The following table summarises calculated lattice parameter a, longitudinal speed of sound and elastic constant C44 for 6 crystals with the hcp structure, obtained with EAM in LAMMPS 22 Jul 2025.

```
crystal	a (Å)	longitudinal speed of sound (km/s)	C44 (GPa)
Ru	2.705	7.61	199.8
Re	2.761	5.38	158.8
Zr	3.234	4.60	30.6
Pt	2.769	4.05	42.4
Ag	2.896	3.80	22.2
Au	2.876	3.26	21.7
```

In these crystals, a higher longitudinal speed of sound generally goes along with a higher elastic constant C44. The trend does not hold for every pair. For Zr the longitudinal speed of sound is 4.60 km/s, higher than the 4.05 km/s of Pt, but the elastic constant C44 of Zr is 30.6 GPa, which is lower than the 42.4 GPa found for Pt. The longitudinal speed of sound ranges from 3.26 km/s for Au to 7.61 km/s for Ru.